**Results for sheets that contain tellurium: minimum direct gap and electron affinity**

This table holds calculated minimum direct gap and electron affinity for 9 sheets that contain tellurium. The calculations were done in SIESTA 5.4.2 at the PBE+D3(BJ) level.

| crystal | form | minimum direct gap (eV) | electron affinity (eV) |
|---|---|---|---|
| Bi2Sb4Te7Se2 | 2 layers | 0.5 | 4.369 |
| Sb4Te4SeS | 2 layers | 0.5 | 4.252 |
| Bi4Sb2Te9 | single layer | 1.1 | 4.210 |
| Bi3SbTe6 | single layer | 1.2 | 4.165 |
| Sb2Te3 | single layer | 1.0 | 4.141 |
| BiSb3Te6 | single layer | 1.0 | 4.128 |
| Ga4Te2SeS | single layer | 1.5 | 3.853 |
| In2Te5 | single layer | 1.4 | 3.788 |
| GaTe | 2 layers | 1.4 | 3.462 |

- If we separate the 6 crystals that contain antimony from the rest, their mean minimum direct gap is 0.9 eV, against 1.4 eV for the rest.
- On the whole, a larger electron affinity goes together with a smaller minimum direct gap in this table.
- Compare Bi3SbTe6 with BiSb3Te6. The electron affinity of Bi3SbTe6 is larger (4.165 eV against 4.128 eV), while its minimum direct gap is larger (1.2 eV against 1.0 eV), contrary to the tendency.